The density of states near the Fermi level, basal-plane Drude plasma energy and formation energy of crystals that contain palladium

Calculations with r2SCAN in the unnamed code give the density of states near the Fermi level, basal-plane Drude plasma energy and formation energy of the 12 crystals that contain palladium listed below.

| crystal | DOS within 0.2 eV of the Fermi level (states/eV per atom) | basal-plane Drude plasma energy (eV) | formation energy (eV/atom) |
|---|---|---|---|
| Ni2Pd2SiGe (P4mm) | 0.15 | 3.632 | -0.55 |
| AlCuPd2 (P4/mmm) | 0.19 | 4.294 | -0.63 |
| In3NiPd (P3m1) | 0.30 | 5.797 | -0.37 |
| CuPdSn2 (P-3m1) | 0.32 | 7.883 | -0.25 |
| Pd4SiGe (P4/mmm) | 0.32 | 5.766 | -0.54 |
| In2Pd (P4/mmm) | 0.36 | 6.761 | -0.42 |
| CuAuPd2Sn (P3m1) | 0.42 | 6.668 | -0.13 |
| NbPd2 (I4/mmm) | 0.61 | 4.200 | -0.40 |
| CuAuPd2 (P3m1) | 0.68 | 6.051 | -0.04 |
| Hf2Al3Pd (R-3m) | 0.75 | 3.594 | -0.68 |
| CuPd3 (I4/mmm) | 1.18 | 5.442 | -0.06 |
| Pd3Pt (I4/mmm) | 1.97 | 6.890 | -0.02 |

Of all entries, CuPdSn2 shows the highest basal-plane Drude plasma energy and Hf2Al3Pd the lowest basal-plane Drude plasma energy. In general, the formation energy is higher where the basal-plane Drude plasma energy is higher, though not in every case. Compare In2Pd with CuPd3: a higher basal-plane Drude plasma energy for In2Pd (6.761 eV against 5.442 eV) comes with a lower formation energy (-0.42 eV/atom against -0.06 eV/atom). With almost equal basal-plane Drude plasma energies (6.761 eV and 6.890 eV), In2Pd and Pd3Pt still differ clearly in formation energy, at -0.42 eV/atom and -0.02 eV/atom.